**Computed surface energy and mean nearest-neighbour distance for films with (10-10) faces that contain hafnium**

The table lists 9 films with (10-10) faces that contain hafnium. For each crystal it gives the surface energy and mean nearest-neighbour distance. All values were calculated with MACE-MPA-0 in MACE 0.3.16.

<table>
<tr><th>crystal</th><th>crystal structure</th><th>film</th><th>surface energy (J/m²)</th><th>mean nearest-neighbour distance (Å)</th></tr>
<tr><td>HfTi2N3(10-10)</td><td>P-3m1</td><td>5.3 Å</td><td>2.6</td><td>1.97</td></tr>
<tr><td>ScHf3(10-10)</td><td>P6_3/mmc</td><td>11.1 Å</td><td>1.5</td><td>3.05</td></tr>
<tr><td>Hf(10-10)</td><td>hcp</td><td>8.3 Å</td><td>1.8</td><td>3.02</td></tr>
<tr><td>HfCr2(10-10)</td><td>P6_3/mmc</td><td>8.6 Å</td><td>2.2</td><td>2.54</td></tr>
<tr><td>Zr2HfN3(10-10)</td><td>P-3m1</td><td>5.5 Å</td><td>2.3</td><td>2.11</td></tr>
<tr><td>Hf2S(10-10)</td><td>P6_3/mmc</td><td>8.7 Å</td><td>1.8</td><td>2.58</td></tr>
<tr><td>Hf3As2S3(10-10)</td><td>P-62m</td><td>12.3 Å</td><td>1.4</td><td>2.48</td></tr>
<tr><td>HfNb2CN2(10-10)</td><td>P-3m1</td><td>8.2 Å</td><td>2.2</td><td>2.11</td></tr>
<tr><td>HfAl2(10-10)</td><td>P6_3/mmc</td><td>4.5 Å</td><td>1.6</td><td>2.70</td></tr>
</table>

The mean nearest-neighbour distance mostly falls as the surface energy grows. A few crystals may break this pattern. Hf(10-10) and Hf3As2S3(10-10) go against this tendency. Hf(10-10) has the higher surface energy, 1.8 J/m² against 1.4 J/m². Yet its mean nearest-neighbour distance is larger, 3.02 Å against 2.48 Å. Of all crystals here, ScHf3(10-10) has the largest mean nearest-neighbour distance. Its value is 3.05 Å. The smallest mean nearest-neighbour distance is that of HfTi2N3(10-10), at 1.97 Å.